# Crystals of space group P-4m2: density and volume per atom

The density and volume per atom of 14 crystals of space group P-4m2 were calculated with PBE, using VASP, and are collected in the table. The mean atomic mass needs no calculation beyond the formula itself.

```
crystal   density (g/cm³)  volume per atom (Å³)  mean atomic mass (u)
CdHg3Se4             6.98                 30.62                 128.8
NaTlTe2              4.85                 41.29                 120.6
AlBBi2               6.99                 27.08                 113.9
Ga4SbAs3             5.13                 25.28                  78.2
Sc2BSb3              6.19                 20.82                  77.7
AlB5Sb6              5.57                 20.17                  67.6
Sc2AsSe              3.61                 28.06                  61.0
Ga5InP6              4.13                 21.75                  54.1
Ca3Zr2N              3.64                 24.09                  52.8
Si3Sn                3.52                 23.92                  50.7
Zr2Si2C              5.46                 15.26                  50.1
Be3Se2O              4.14                 13.44                  33.5
CaSi3N2              2.63                 16.05                  25.4
Si2B3                3.24                  9.08                  17.7
```

NaTlTe2 has the largest volume per atom in the table (41.29 Å³) and Si2B3 the smallest (9.08 Å³). On the whole, the mean atomic mass is higher where the volume per atom is larger. The tendency does not hold for Ca3Zr2N and Sc2BSb3. Although Ca3Zr2N has the larger volume per atom of the two (24.09 Å³, 20.82 Å³), its mean atomic mass of 52.8 u is lower than the 77.7 u of Sc2BSb3.